### Data brief on films with (110) faces that contain cobalt: work function and net spin moment per atom

For 11 films with (110) faces that contain cobalt, I give the work function and net spin moment per atom below. These are calculated values, obtained with PBEsol as implemented in Quantum ESPRESSO 7.5.

| crystal | crystal structure | film | work function (eV) | net moment per atom (μB) |
|---|---|---|---|---|
| ZnCo2Sn(110) | P4/mmm | 8.6 Å | 4.661 | 0.04 |
| Mn2CoNi(110) | P4/mmm | 8.1 Å | 4.759 | 2.07 |
| Fe2CoNi2(110) | I4mm | 5.2 Å | 4.797 | 1.75 |
| MnAlCo2(110) | Heusler | 8.0 Å | 4.834 | 1.07 |
| CoNiB(110) | Fmmm | 7.1 Å | 4.853 | 0.35 |
| Fe3Co2Ni(110) | P4/mmm | 6.0 Å | 4.935 | 2.11 |
| Fe2CoNi(110) | P4/mmm | 6.1 Å | 4.952 | 2.03 |
| Co2Rh2Ru(110) | I4/mmm | 7.5 Å | 5.018 | 0.75 |
| Fe2CoAu(110) | Pmmm | 8.5 Å | 5.022 | 1.81 |
| Co3Pd(110) | Pmmm | 6.2 Å | 5.122 | 1.45 |
| CoNiPd2(110) | Pmmm | 8.5 Å | 5.132 | 0.87 |

The net spin moment per atom does not follow the work function in any clear way here. With work functions of 5.018 eV and 5.022 eV, Co2Rh2Ru(110) and Fe2CoAu(110) are almost alike. Their net spin moments per atom, 0.75 μB and 1.81 μB, are not. CoNiPd2(110) has the largest work function here (5.132 eV), while ZnCo2Sn(110) has the smallest (4.661 eV).